# Band gap and net spin moment per atom for a set of crystals of four elements

We ran HSE03 calculations in VASP for 16 crystals of four elements and report their band gap and net spin moment per atom in the following table. The relaxation of the structures was carried out with r2SCAN, before the calculations reported here. No calculation was needed for the mean atomic mass, which is given by the formula.

```
crystal             mean atomic mass (u)  band gap (eV)  net moment per atom (μB)
CuH4Cl2O2 (C2/m)                    18.9            2.7                      0.11
LiVPO5 (Pnma)                       21.1            2.6                      0.12
LiVPO5 (Aem2)                       21.1            3.2                      0.12
LiVPO5 (C2/m)                       21.1            2.6                      0.12
BaSc2FeO6 (R-3)                     37.9            2.6                      0.20
Sr2NbFeO6 (P4/mmm)                  42.0            0.0                      0.49
La2AlFeO6 (P4/mmm)                  45.7            2.0                      0.50
LaCrTeO6 (P-31m)                    46.1            0.0                      0.23
LaCrTeO6 (P-31c)                    46.1            3.8                      0.33
HfTi2TaO8 (C2/m)                    48.6            0.0                      0.08
La2AlRuO6 (P4/mmm)                  50.2            0.0                      0.10
InCuSn2O6 (Amm2)                    51.2            0.0                      0.00
Sr2TaRuO6 (P4/mmm)                  55.3            0.0                      0.11
Ba2NbRuO6 (P4/mmm)                  56.5            0.0                      0.11
BaLa2FeO6 (R-3)                     56.7            2.5                      0.20
FeRuBi2O6 (C2/m)                    67.1            0.0                      0.60
```

The largest net spin moment per atom belongs to FeRuBi2O6, at 0.60 μB. The smallest belongs to InCuSn2O6, at 0.00 μB. No clear tendency links the band gap to the net spin moment per atom in this table.

These results say nothing about whether every crystal listed can actually be made. Some of them exist only on paper.